The table below lists the density, mean nearest-neighbour distance and formation energy of 13 crystals of space group C2/m, which I calculated with PET-OMat-S in UPET 0.3.1.

| crystal | density (g/cm³) | mean nearest-neighbour distance (Å) | formation energy (eV/atom) |
|---|---|---|---|
| Ta3Te4 | 10.365 | 2.793 | −0.21 |
| Pb2BiSbS6 | 5.875 | 2.652 | −0.21 |
| Zn6Se5S | 5.938 | 2.609 | −0.41 |
| ZrCS | 4.976 | 1.917 | −0.58 |
| AlCu | 5.381 | 2.464 | −0.21 |
| Ta3S4 | 9.075 | 2.481 | −0.94 |
| TaNb4N5 | 9.326 | 2.176 | −0.94 |
| Ni3Sn4 | 8.482 | 2.603 | −0.23 |
| KPS3 | 1.900 | 2.290 | −0.69 |
| Au4Pd | 17.107 | 2.865 | −0.08 |
| W2MoSi4Ge2 | 9.370 | 2.620 | −0.23 |
| Y2ScGaN4 | 5.591 | 2.245 | −1.29 |
| Hf5NbN6 | 12.780 | 2.234 | −1.69 |

No crystal in the table exceeds Au4Pd in formation energy (−0.08 eV/atom), and none falls below Hf5NbN6 (−1.69 eV/atom). In general, a larger mean nearest-neighbour distance goes with a higher formation energy in this set, with some exceptions.

An example against the trend: Zn6Se5S has a larger mean nearest-neighbour distance than AlCu, 2.609 Å compared with 2.464 Å, and still a lower formation energy, −0.41 eV/atom compared with −0.21 eV/atom. A further counterexample is Y2ScGaN4 compared with ZrCS. The mean nearest-neighbour distance of Y2ScGaN4 is larger (2.245 Å vs. 1.917 Å), while its formation energy of −1.29 eV/atom is lower than the −0.58 eV/atom I computed for ZrCS. Taking only the 3 crystals that contain nitrogen, I get a mean formation energy of −1.31 eV/atom, compared with −0.38 eV/atom for all other entries.